# Exercise: mean nearest-neighbour distance and band gap of single layers

This exercise uses calculated data for 12 single layers. The table gives mean nearest-neighbour distance and band gap, obtained with revPBE+D3(BJ) in VASP.

| crystal | mean nearest-neighbour distance (Å) | band gap (eV) |
|---|---|---|
| C | 1.428 | 0.000 |
| Ge | 2.367 | 0.000 |
| Si | 2.242 | 0.000 |
| BiSbTeSe2 | 2.891 | 0.995 |
| Sb2PICl2 | 2.656 | 1.042 |
| Bi2PICl2 | 2.744 | 1.237 |
| GaSe | 2.460 | 2.184 |
| PbI2 | 3.243 | 2.710 |
| Si2CO2 | 1.719 | 2.754 |
| AlN | 1.804 | 2.953 |
| Al2BN3 | 1.584 | 3.260 |
| AlB2N3 | 1.524 | 3.807 |

Now we compare the band gap with the mean nearest-neighbour distance. In this table, no clear relation between them can be seen. The mean nearest-neighbour distance ranges from 1.428 Å for C to 3.243 Å for PbI2. So PbI2 has the largest value, and C has the smallest. Compare PbI2 and Si2CO2. Their band gaps are nearly equal, 2.710 eV and 2.754 eV. Their mean nearest-neighbour distances differ clearly, 3.243 Å against 1.719 Å.